Each row of the table is one of 9 crystals of space group P4/mmm, and the columns give the volume per atom, maximum zone-centre phonon frequency without LO shift, density and orbital moment of the most magnetic element. These values were obtained by calculation with PBEsol in VASP.

| crystal | volume per atom (Å³) | max. phonon at Γ, no LO shift (cm⁻¹) | density (g/cm³) | orbital moment of the most magnetic element (μB) |
|---|---|---|---|---|
| Co2NiPt | 11.70 | 249.33 | 13.2 | 0.0900 |
| FeCo2Pt | 11.92 | 246.44 | 12.8 | 0.0630 |
| FePt | 13.32 | 238.98 | 15.6 | 0.0619 |
| FeNi | 10.75 | 300.16 | 8.8 | 0.0518 |
| FeCo2Pd | 11.80 | 262.51 | 9.9 | 0.0492 |
| Sc2InCo | 18.25 | 258.40 | 6.0 | 0.0367 |
| Sc2CoSn | 18.33 | 258.46 | 6.1 | 0.0359 |
| Sc2AlCo | 16.87 | 285.91 | 4.3 | 0.0356 |
| Sc2GaCo | 16.48 | 278.50 | 5.5 | 0.0352 |

Scanning the orbital moment of the most magnetic element column, you will find the largest value for Co2NiPt, at 0.0900 μB, and the smallest for Sc2GaCo, at 0.0352 μB. A crystal with a higher density will, more often than not, also have a higher orbital moment of the most magnetic element. FePt and Co2NiPt run against this tendency. FePt has the higher density of the two (15.6 g/cm³ and 13.2 g/cm³), while its orbital moment of the most magnetic element is lower (0.0619 μB and 0.0900 μB).